## Electron affinity, ionisation energy and band gap of films with (110) faces

In this section we look at 14 films with (110) faces, whose electron affinity, ionisation energy and band gap were calculated with PBEsol in GPAW and are given in the table below. All crystal structures had first been relaxed with r2SCAN, and the calculations were then carried out on those structures.

| crystal | crystal structure | film | electron affinity (eV) | ionisation energy (eV) | band gap (eV) |
|---|---|---|---|---|---|
| MgTe(110) | rock salt | 16.7 Å | 4.476 | 4.83 | 0.35 |
| BeSiAs2(110) | I-42d | 7.5 Å | 4.616 | 5.17 | 0.56 |
| InSb(110) | zinc blende | 11.5 Å | 3.873 | 4.45 | 0.58 |
| GaAs(110) | zinc blende | 18.4 Å | 3.984 | 4.85 | 0.87 |
| BiAsSe(110) | Pnma | 5.2 Å | 3.124 | 4.12 | 1.00 |
| SrMgSe2(110) | P4/mmm | 11.8 Å | 3.534 | 4.60 | 1.07 |
| LiInO2(110) | I4_1/amd | 7.7 Å | 3.874 | 5.23 | 1.35 |
| CaC2(110) | I4/mmm | 13.5 Å | 3.600 | 4.98 | 1.38 |
| Pb2SeS(110) | P4/mmm | 6.0 Å | 3.005 | 4.49 | 1.48 |
| ZnTe(110) | zinc blende | 13.1 Å | 3.541 | 5.19 | 1.65 |
| HfSnO4(110) | I4_1md | 4.8 Å | 5.515 | 7.83 | 2.31 |
| Ba2YNbO6(110) | Fm-3m | 12.0 Å | 2.676 | 5.23 | 2.55 |
| Li3ICl2(110) | I4/mmm | 5.5 Å | 1.187 | 6.61 | 5.42 |
| LiCl(110) | rock salt | 3.6 Å | 1.010 | 6.69 | 5.68 |

The table suggests that the band gap generally follows the ionisation energy: crystals whose ionisation energy is higher mostly have a band gap that is larger too. BeSiAs2(110) is one case that doesn't fit. Its ionisation energy of 5.17 eV is higher than the 4.49 eV of Pb2SeS(110). Its band gap of 0.56 eV is smaller than the 1.48 eV of Pb2SeS(110). The ionisation energy is highest for HfSnO4(110), where it reaches 7.83 eV, and lowest for BiAsSe(110), where it comes to 4.12 eV. Averaging over the 3 crystals that contain selenium, we obtain an ionisation energy of 4.40 eV, whereas the rest of the table gives 5.55 eV.